Formation energy and density of states near the Fermi level of crystals of space group Amm2: calculated values

Using GPAW at the r2SCAN level, the formation energy and density of states near the Fermi level were worked out for 12 crystals of space group Amm2, as the table shows. The mean atomic mass in the table was not a result of the calculations. It followed directly from the chemical formula.

```
crystal      formation energy (eV/atom)  mean atomic mass (u)  DOS within 0.2 eV of the Fermi level (states/eV per atom)
SrTiZnNi2                        0.0252                  63.7                                                      0.764
Zr2Ru3MoSi3                     −0.7891                  74.0                                                      0.548
TiWSi4                          −0.1676                  57.3                                                      0.531
TaNbMo2P4                       −0.8616                  73.7                                                      0.459
TaW2MoN4                        −0.5312                  87.6                                                      0.424
TaCr2WP4                        −0.4992                  74.1                                                      0.384
TaW2MoC4                        −0.2389                  86.6                                                      0.359
In2Cu3Sb                         0.1415                  90.3                                                      0.331
IrWO5                           −1.5130                  65.2                                                      0.230
Ni2Pd3PtSi3                     −0.6322                  79.6                                                      0.228
Pd2Pt4Ge3                       −0.4671                 134.6                                                      0.219
PdPtSi                          −0.6584                 109.9                                                      0.204
```

The highest density of states near the Fermi level belonged to SrTiZnNi2 (0.764 states/eV per atom), the lowest to PdPtSi (0.204 states/eV per atom). The density of states near the Fermi level and the mean atomic mass tended to move in opposite directions in this table. The tendency did not hold for TaW2MoN4 and IrWO5. Although TaW2MoN4 had the higher density of states near the Fermi level, 0.424 states/eV per atom against 0.230 states/eV per atom, its mean atomic mass was higher (87.6 u against 65.2 u). The mean density of states near the Fermi level was 0.217 states/eV per atom for the 3 crystals that contain palladium and 0.448 states/eV per atom for the remainder.